### Net spin moment per atom and density of states near the Fermi level of films with (010) faces

For 8 films with (010) faces we calculated the net spin moment per atom and density of states near the Fermi level with r2SCAN, using the unnamed plane-wave code. The results are collected in the table below. Keep in mind that the geometries come from an earlier relaxation with PBEsol.

```
crystal	crystal structure	film	net moment per atom (μB)	DOS within 0.2 eV of the Fermi level (states/eV per atom)
HfVO4(010)	–	13 Å, O at the surface	0.2	0.2
ZrVSe4(010)	Pc	19.0 Å	0.2	0.3
Ti2Ru2SeO7(010)	–	13 Å, Se at the surface	0.3	0.4
Mn2Fe3Ni5B10(010)	–	7 Å, Mn at the surface	0.6	0.4
Fe3Co2Ni5B10(010)	–	7 Å, Co at the surface	0.3	0.4
Zr2Ti2VN5(010)	Imm2	6.5 Å	0.1	0.5
Al6CoNiRu4(010)	Cmmm	18.5 Å	0.1	0.5
TaCrN2(010)	Cm	4.1 Å	0.8	0.5
```

There is no clear connection here between net spin moment per atom and density of states near the Fermi level. Group the rows into the 3 crystals that contain vanadium and the rest. The first group has a mean net spin moment per atom of 0.2 μB, the second a mean of 0.4 μB.